The following table gives mean nearest-neighbour distance and surface energy for 15 films that contain palladium. Each value is a calculated one. The method is SevenNet-0, and the program is SevenNet 0.13.0.

```
crystal,crystal structure,film,mean nearest-neighbour distance (Å),surface energy (J/m²)
FePd(10-10),NiAs type,4.6 Å,2.5132,1.404
Ag2PdO2(010),Immm,4.5 Å,2.1526,0.559
NiPd2IrGe2(001),P-4m2,6.4 Å,2.5943,0.939
ScPdSb(110),half-Heusler,4.4 Å,2.6471,0.989
HfPdSi(010),Pnma,7.7 Å,2.5347,1.809
SrPd2As2(100),I4/mmm,4.4 Å,2.5826,0.513
MgPd2Pt5(100),I4/mmm,7.8 Å,2.7186,1.570
CoPdSi2(100),P2_1,13.8 Å,2.3666,0.720
NiPdSiGe(010),Pmc2_1,5.9 Å,2.3536,1.422
NiPd(10-10),P-3m1,9.3 Å,2.4786,1.143
CrPdSb2(10-10),P-3m1,10.6 Å,2.7106,0.577
PdTe2(10-10),CdI2 type,10.6 Å,2.6769,0.153
AuPdSn8(010),C222,5.8 Å,2.7890,0.157
NiPdSi2(010),Pmn2_1,5.4 Å,2.3876,1.093
TaPd3(100),I4/mmm,7.9 Å,2.6861,1.523
```

In this table, the mean nearest-neighbour distance of AuPdSn8(010) is the largest, at 2.7890 Å. That of Ag2PdO2(010) is the smallest, at 2.1526 Å. We find no clear link between the mean nearest-neighbour distance and the surface energy here. PdTe2(10-10) and TaPd3(100) have nearly the same mean nearest-neighbour distance, 2.6769 Å and 2.6861 Å. Their surface energy differs clearly: 0.153 J/m² against 1.523 J/m².